### Results for crystals that contain platinum: Fermi velocity and density of states near the Fermi level

Listed below are 9 crystals that contain platinum together with their Fermi velocity and density of states near the Fermi level, as calculated with revPBE using Elk. The crystal structures used in these calculations had previously been relaxed with PBEsol.

| crystal | structure | mean Fermi velocity (×10⁵ m/s) | DOS within 0.2 eV of the Fermi level (states/eV per atom) |
|---|---|---|---|
| Al2Pt | antifluorite | 9.996 | 0.4 |
| PtSn | NiAs type | 9.882 | 0.4 |
| PtGe | NiAs type | 7.888 | 0.4 |
| PtSb | NiAs type | 7.652 | 0.4 |
| AuPt | WC type | 7.384 | 0.5 |
| AuPt | R-3m | 6.440 | 0.6 |
| AuPt | CsCl type | 4.839 | 0.7 |
| AuPt3 | Cu3Au type | 4.118 | 1.0 |
| NiPt | P4/mmm | 3.299 | 1.5 |

For most pairs of crystals, the one with the higher density of states near the Fermi level has the lower Fermi velocity.